This table reports the band gap and minimum optical phonon frequency of 17 crystals that contain germanium, calculated with PBE using VASP.

| crystal | structure | band gap (eV) | min. optical phonon at Γ (cm⁻¹) |
|---|---|---|---|
| Li4GeCS6 | Cm | 1.27 | 51.6 |
| Li2GeO3 | Cmc2_1 | 3.60 | 150.4 |
| GeSnTeSe | R3m | 0.42 | 58.8 |
| TiVGe2 | Pmm2 | 0.00 | 83.6 |
| Cs2GePbCl6 | P4/mmm | 1.40 | -157.8 |
| Si2GeC3 | P6_3mc | 1.93 | 102.6 |
| Rb2PtGe2 | P-3m1 | 0.00 | 14.8 |
| PtRuSiGe | P2_1 | 0.00 | 62.4 |
| Si3Ge3Sn2 | Pm | 0.00 | 44.3 |
| Ge3C | P3m1 | 0.00 | 66.4 |
| Si7Ge | P-4m2 | 0.55 | 106.1 |
| GeSe | R3m | 0.49 | 97.4 |
| GeO2 | C222_1 | 3.24 | -68.1 |
| Ti3Pt3SiGe2 | I-4m2 | 0.87 | 88.3 |
| Ta3SiGe4 | P-43m | 0.00 | -31.5 |
| GeO2 | Fd-3m | 2.58 | -156.4 |
| Pd6SiGe2 | P-62m | 0.00 | 59.2 |

With 150.4 cm⁻¹, Li2GeO3 shows the highest minimum optical phonon frequency in the table, while the lowest minimum optical phonon frequency, -157.8 cm⁻¹, belongs to Cs2GePbCl6. For these entries, knowing the minimum optical phonon frequency does not allow the band gap to be judged in any clear way.

In the table of phonon frequencies, imaginary modes are listed as negative values. Their presence shows that the structure, as given, is not stable. Some of these crystals exist only on paper, and calculations of this kind cannot show whether all of them can be made.